**Crystals of space group Cm that contain arsenic and their longitudinal speed of sound, estimated Vickers hardness, density and Poisson's ratio**

Each row of the table is one of 20 crystals of space group Cm that contain arsenic. The columns give the longitudinal speed of sound, estimated Vickers hardness, density and Poisson's ratio from PET-OMAD-S calculations. UPET 0.3.1 was used for all of them.

| crystal | longitudinal speed of sound (km/s) | estimated Vickers hardness (GPa) | density (g/cm³) | Poisson's ratio |
|---|---|---|---|---|
| AlGaIn2Sb2As2 | 4.00 | 3.8 | 5.3 | 0.2882 |
| Al7InSb7As | 4.46 | 4.2 | 4.4 | 0.2689 |
| AlIn2BAs4 | 4.63 | 5.0 | 5.2 | 0.2894 |
| B4AsP3 | 9.41 | 19.1 | 3.6 | 0.1761 |
| AlGaIn4As6 | 4.21 | 4.2 | 5.3 | 0.2901 |
| Al4Sb2AsP | 5.26 | 4.9 | 3.8 | 0.2740 |
| In5As2P3 | 4.39 | 4.3 | 5.1 | 0.2940 |
| Ga2In4Sb3As3 | 3.78 | 3.5 | 5.6 | 0.2942 |
| Al3Ga3SbAs3P2 | 5.26 | 5.8 | 4.3 | 0.2608 |
| In4SbAs2P | 3.90 | 3.6 | 5.5 | 0.3022 |
| Al4GaIn3As2P6 | 5.47 | 5.2 | 3.9 | 0.2924 |
| AlGaIn2As3P | 4.57 | 4.6 | 4.9 | 0.2886 |
| Ga7Sb4As3 | 4.14 | 4.7 | 5.5 | 0.2541 |
| InB5Sb5As | 5.08 | 8.0 | 6.1 | 0.2508 |
| Al5Ga3As4P4 | 5.55 | 5.1 | 3.6 | 0.2824 |
| B4Sb2AsP | 6.68 | 13.7 | 5.4 | 0.2028 |
| GaIn4Sb3AsP | 3.75 | 3.3 | 5.5 | 0.3032 |
| Al2GaIn2SbAs4 | 4.39 | 4.3 | 4.9 | 0.2837 |
| Ga4SbAs2P | 4.60 | 5.4 | 5.2 | 0.2572 |
| Al3SbAs2 | 5.15 | 5.0 | 3.9 | 0.2698 |

A higher longitudinal speed of sound usually means a lower density in this table. The link is a tendency, not an exact one. One exception is B4Sb2AsP against Al7InSb7As. B4Sb2AsP has the higher longitudinal speed of sound (6.68 km/s against 4.46 km/s). Yet its density is higher: 5.4 g/cm³ against 4.4 g/cm³. The longitudinal speed of sound of InB5Sb5As is 5.08 km/s, and that of Al3SbAs2 is 5.15 km/s. These are close. The density is not: 6.1 g/cm³ for InB5Sb5As, 3.9 g/cm³ for Al3SbAs2. The 11 crystals that contain aluminium have a mean density of 4.5 g/cm³. The others have a mean of 5.3 g/cm³.